The density and volume per atom of 7 crystals that contain zirconium are listed below. They were computed with VASP, using BLYP+D3(BJ). Unlike the other columns, the mean atomic mass comes from the formula alone.

| crystal | density (g/cm³) | mean atomic mass (u) | volume per atom (Å³) |
|---|---|---|---|
| ZrRuAs (P-62m) | 9.1 | 89.1 | 16.2 |
| ZrS (rock salt) | 5.9 | 61.6 | 17.4 |
| BaZrO3 (cubic perovskite) | 6.1 | 55.3 | 15.1 |
| ZrC (rock salt) | 6.7 | 51.6 | 12.8 |
| ZrTiN2 (P4/mmm) | 6.5 | 41.8 | 10.7 |
| ZrO2 (Pca2_1) | 5.9 | 41.1 | 11.5 |
| ZrO2 (P4_2/nmc) | 6.0 | 41.1 | 11.4 |

The volume per atom ranges from 10.7 Å³ for ZrTiN2 to 17.4 Å³ for ZrS. As a tendency, the volume per atom is larger in crystals whose mean atomic mass is higher. This does not hold for every pair. ZrTiN2 and ZrO2 (Pca2_1) go against this tendency. The mean atomic mass of ZrTiN2 is higher, 41.8 u against 41.1 u. Yet its volume per atom is smaller, 10.7 Å³ against 11.5 Å³.